This table gives the formation energy and lattice parameter a of 7 crystals with the zinc-blende structure that contain tellurium. The figures were calculated, using PET-OMAD-S within UPET 0.3.1. Bear in mind that the mean atomic mass is a property of the formula alone and not an output of the calculations.

```
crystal  formation energy (eV/atom)  mean atomic mass (u)   a (Å)
YTe                           −0.89                 108.3  6.7675
AsTe                           0.55                 101.3  6.5455
HgTe                          −0.13                 164.1  6.5212
CdTe                          −0.38                 120.0  6.4961
ScTe                          −0.74                  86.3  6.4225
PdTe                          −0.09                 117.0  5.9717
BeTe                          −0.35                  68.3  5.6150
```

The formation energy ranges from −0.89 eV/atom for YTe up to 0.55 eV/atom for AsTe. Sorting the crystals by formation energy does not bring any clear order to the lattice parameter a.